Results for films that contain oxygen: mean nearest-neighbour distance and surface energy

Below are the mean nearest-neighbour distance and surface energy of 11 films that contain oxygen, all calculated with PET-MAD-S 1.6 using UPET.

| crystal | crystal structure | film | mean nearest-neighbour distance (Å) | surface energy (J/m²) |
|---|---|---|---|---|
| ZrO2(100) | P4_2/nmc | 9.0 Å | 2.06 | 1.667 |
| ZnSnO3(11-20) | R3c | 10.7 Å | 1.98 | 1.572 |
| MoGeO2(11-20) | R-3m | 8.4 Å | 2.05 | 1.050 |
| LiNbO3(11-20) | R3c | 5.2 Å | 1.85 | 1.042 |
| KLaTiO4(100) | P4/nmm | 5.7 Å | 2.09 | 1.011 |
| Ta2O5(010) | Pmmn | 13.1 Å | 1.92 | 0.788 |
| CuO(101) | P4_2/mmc | 5.0 Å | 1.83 | 0.667 |
| CaV2O6(110) | C2/m | 13.8 Å | 1.75 | 0.559 |
| BaWO4(001) | I4_1/a | 6.5 Å | 1.93 | 0.454 |
| NaMoO3F(010) | P2_1/m | 3.7 Å | 1.86 | 0.351 |
| CdSe2O5(001) | C2/c | 5.2 Å | 1.75 | 0.295 |

Where the mean nearest-neighbour distance is larger, the surface energy is mostly higher too. KLaTiO4(100) does not follow this: its mean nearest-neighbour distance is larger than that of ZnSnO3(11-20) (2.09 Å against 1.98 Å), yet its surface energy is lower (1.011 J/m² against 1.572 J/m²). At the top of the surface energy range is ZrO2(100) with 1.667 J/m², and at the bottom is CdSe2O5(001) with 0.295 J/m².